Crystals that contain vanadium: calculated volume per atom, density and formation energy

Using the unnamed code with r2SCAN, I calculated the volume per atom, density and formation energy of 13 crystals that contain vanadium, as listed below. The mean atomic mass was derived from the formula rather than from the runs.

| crystal | structure | mean atomic mass (u) | volume per atom (Å³) | density (g/cm³) | formation energy (eV/atom) |
|---|---|---|---|---|---|
| TaV2N3 | P-6m2 | 54 | 9.32 | 9.6 | -1.29 |
| VMo7C4 | P3m1 | 64 | 12.28 | 8.7 | -0.18 |
| HfVNi4 | Pmmn | 77 | 12.61 | 10.2 | -0.29 |
| VRu3 | Cu3Au type | 89 | 13.45 | 10.9 | -0.09 |
| V2Al | P4_2/mnm | 43 | 13.77 | 5.2 | -0.22 |
| V5Mo3 | P4/mmm | 68 | 14.03 | 8.0 | -0.11 |
| V12Al3Sn | Fm-3 | 51 | 14.06 | 6.0 | -0.15 |
| VIr2W | Imma | 155 | 14.36 | 17.9 | -0.36 |
| VW2SiGe5 | Cm | 90 | 14.57 | 10.3 | -0.01 |
| VPt4 | I4/m | 166 | 14.77 | 18.7 | -0.39 |
| TaV2 | cubic Laves | 94 | 14.91 | 10.5 | -0.12 |
| HfTi2VSi4 | Pmm2 | 55 | 15.16 | 6.0 | -0.44 |
| Zr3VRu3Si2 | P-62m | 76 | 16.14 | 7.8 | -0.77 |

VW2SiGe5 had the highest formation energy in the table (-0.01 eV/atom), and TaV2N3 had the lowest formation energy (-1.29 eV/atom). I could not see any clear link between the formation energy and the mean atomic mass in these results.

Some of these crystals exist only on paper, and calculations like these did not tell whether all of them can be made.